Screening crystals that contain titanium by density of states near the Fermi level, c-axis product of resistivity and mean free path, density and c-axis Drude plasma energy

The density of states near the Fermi level, c-axis product of resistivity and mean free path, density and c-axis Drude plasma energy shown below for 6 crystals that contain titanium were calculated with PBEsol, with every run done in Quantum ESPRESSO 7.5.

| crystal | structure | DOS within 0.2 eV of the Fermi level (states/eV per atom) | c-axis product of resistivity and mean free path (×10⁻¹⁶ Ω m²) | density (g/cm³) | c-axis Drude plasma energy (eV) |
|---|---|---|---|---|---|
| TiCu | P4/mmm | 1.23 | 7.114 | 6.8 | 5.740 |
| TiTa2Al | P4/mmm | 1.08 | 7.294 | 10.9 | 5.059 |
| HfTiCN | P3m1 | 0.56 | 8.069 | 9.4 | 4.670 |
| TiRu | CsCl type | 0.26 | 14.646 | 8.8 | 4.950 |
| TiVAs | P4/nmm | 0.65 | 21.954 | 6.2 | 2.150 |
| ZrTiC | R3m | 0.53 | 22.264 | 5.7 | 2.879 |

- TiCu has the highest density of states near the Fermi level in the set, at 1.23 states/eV per atom, while the lowest density of states near the Fermi level belongs to TiRu, at 0.26 states/eV per atom.
- In this set, a larger c-axis product of resistivity and mean free path generally comes with a lower density of states near the Fermi level, although the relation is not strict.
- The rule does not hold for every pair. Although TiVAs has the larger c-axis product of resistivity and mean free path (21.954 ×10⁻¹⁶ Ω m², compared with 8.069 ×10⁻¹⁶ Ω m² for HfTiCN), its density of states near the Fermi level of 0.65 states/eV per atom is higher than the 0.56 states/eV per atom of HfTiCN.